revTPSS calculations in VASP 6.6.1 give the effective electron mass, formation energy and volume per atom of the 13 crystals of four elements listed here.

```
crystal	electron mass (mₑ)	formation energy (eV/atom)	volume per atom (Å³)
Cd3TeSeS (Imm2)	0.08	-0.4697	29.82
Zn2Hg2SnS5 (Imm2)	0.33	-0.3437	23.51
Zn2CdHg2S5 (Imm2)	0.10	-0.4202	23.30
ScInB2S6 (R-3)	0.78	-0.7649	19.45
Al3B2As3P2 (Imm2)	0.36	-0.1320	18.12
Na2NbBiO6 (Fm-3m)	0.25	-1.6694	13.59
Li2NbBiO6 (Fm-3m)	0.26	-1.5712	13.41
Na2TaNbO6 (Fm-3m)	0.40	-2.5255	12.48
Ga3In3WO12 (R3)	0.25	-1.7324	11.50
Hf2SiGeO8 (I-4m2)	0.52	-2.9281	11.24
Zr2SiGeO8 (Imm2)	0.44	-2.6673	10.90
Li2SnTeO6 (R3)	0.44	-1.6180	10.50
Li2TaAsO6 (R-3)	0.67	-2.0724	9.74
```

A higher formation energy tends to go with a larger volume per atom. Against this tendency, Li2SnTeO6 has a higher formation energy than Na2TaNbO6 (−1.6180 eV/atom against −2.5255 eV/atom) and yet a smaller volume per atom (10.50 Å³ against 12.48 Å³). Al3B2As3P2 and Cd3TeSeS also run against the tendency, since the formation energy is higher for Al3B2As3P2 (−0.1320 eV/atom against −0.4697 eV/atom) but the volume per atom of Al3B2As3P2 (18.12 Å³) is smaller than that of Cd3TeSeS (29.82 Å³). The highest formation energy in the table belongs to Al3B2As3P2, −0.1320 eV/atom, the lowest to Hf2SiGeO8, −2.9281 eV/atom.